We calculate the mean nearest-neighbour distance and surface energy of 12 films that contain gallium. We use MACE-MPA-0 and run the calculations in MACE 0.3.16. The table below shows the results.

| crystal | crystal structure | film | mean nearest-neighbour distance (Å) | surface energy (J/m²) |
|---|---|---|---|---|
| GaInTe2(11-20) | R-3m | 8.6 Å | 2.8918 | 0.2 |
| Ga3In2Sb5(100) | Imm2 | 4.4 Å | 2.6848 | 0.3 |
| GaIn2Sb2As(010) | Imm2 | 20.2 Å | 2.6635 | 0.4 |
| GaIn2SbAs2(11-20) | P3m1 | 6.6 Å | 2.5944 | 0.4 |
| CaGa2As2(11-20) | R-3m | 4.0 Å | 2.5461 | 0.6 |
| Al2GaIn2As5(11-20) | R3m | 8.3 Å | 2.5146 | 0.5 |
| GaIn3P4(010) | Cm | 8.2 Å | 2.4566 | 0.6 |
| Ga5SbAs2P2(11-20) | R3m | 8.1 Å | 2.4181 | 0.5 |
| Ga5AsP4(100) | Imm2 | 7.9 Å | 2.3588 | 0.7 |
| Ga2AsP(11-20) | P3m1 | 3.9 Å | 2.3570 | 0.6 |
| GaInO3(11-20) | R3c | 7.9 Å | 1.9461 | 1.1 |
| Al2Ga2PN3(11-20) | P3m1 | 6.6 Å | 1.9231 | 1.0 |

The mean nearest-neighbour distance ranges from 1.9231 Å for Al2Ga2PN3(11-20) to 2.8918 Å for GaInTe2(11-20). Crystals with a larger mean nearest-neighbour distance mostly have a lower surface energy. An exception is CaGa2As2(11-20) against Ga5SbAs2P2(11-20). Its mean nearest-neighbour distance is larger (2.5461 Å against 2.4181 Å), yet its surface energy is higher (0.6 J/m² against 0.5 J/m²).